In the table below are the densities of states near the Fermi level of 15 crystals of four elements. These values were not taken from elsewhere but calculated by us with LDA in ABINIT 10.8.3. All calculations start from structures that had previously been relaxed with PBEsol. The mean atomic mass in the table is not a result of the calculations but follows directly from the formula.

```
crystal,mean atomic mass (u),DOS within 0.2 eV of the Fermi level (states/eV per atom)
PtIr3Si3Ge (Pm),116.08,0.26
TiCrSiC (R3m),34.99,0.96
Rb2KVF6 (Fm-3m),37.50,0.75
Li2HfMoO4 (P-6m2),44.04,0.65
TaRuWMo (F-43m),140.45,0.78
ZrHfNO (R3m),74.93,0.37
Sc2MoN2O2 (P-6m2),35.12,0.43
Hf2NbC2N (I4mm),81.32,0.29
HfVWC2 (R3m),87.46,0.32
CaYSbS (P4/mmm),70.70,0.05
CaYPS (P4/mmm),48.00,0.04
Hf2NbCN2 (I4mm),81.65,0.29
Ca2CuCl2O2 (I4/mmm),35.23,0.13
CaYAsS (P4/mmm),58.99,0.04
Li2ZrMoO4 (P-6m2),33.13,0.65
```

Knowing the mean atomic mass of a crystal in this table tells us little about its density of states near the Fermi level. Taking the mean density of states near the Fermi level separately, we obtain 0.07 states/eV per atom for the 4 crystals that contain calcium and 0.52 states/eV per atom for all others.